The formation energy, band gap and mean nearest-neighbour distance of 14 crystals of space group R3 are shown below. They were computed with GPAW at the PBEsol level.

| crystal | formation energy (eV/atom) | band gap (eV) | mean nearest-neighbour distance (Å) |
|---|---|---|---|
| Nb3V3GaGe | −0.244 | 0.0 | 2.50 |
| Pt4Pb7Sb | −0.157 | 0.0 | 2.72 |
| Ni3PtSi4 | −0.438 | 0.0 | 2.37 |
| Ag2WGeSe6 | −0.129 | 0.0 | 2.48 |
| ZrSi5Ge2C4 | 0.052 | 0.5 | 2.01 |
| MgZn5O6 | −1.664 | 1.1 | 1.97 |
| AlIn3O6 | −1.955 | 1.7 | 2.00 |
| ZrTiCd2O6 | −2.361 | 2.2 | 2.03 |
| Sc2SnPbO6 | −2.494 | 2.2 | 2.09 |
| Al2GaInO6 | −2.375 | 3.1 | 1.94 |
| Al3InO6 | −2.661 | 3.7 | 1.90 |
| YScO3 | −3.546 | 4.3 | 2.12 |
| MgZnSi2O6 | −2.507 | 4.6 | 1.82 |
| YAl3O6 | −3.146 | 5.0 | 1.91 |

The formation energy ranges from −3.546 eV/atom for YScO3 to 0.052 eV/atom for ZrSi5Ge2C4. The table shows a tendency. The larger the band gap, the lower the formation energy, in most cases.

ZrSi5Ge2C4 goes against this tendency when set beside Nb3V3GaGe. Its band gap is larger (0.5 eV against 0.0 eV). Its formation energy is higher (0.052 eV/atom against −0.244 eV/atom). The table holds 9 crystals that contain oxygen. The mean formation energy is −2.523 eV/atom for these and −0.183 eV/atom for the rest.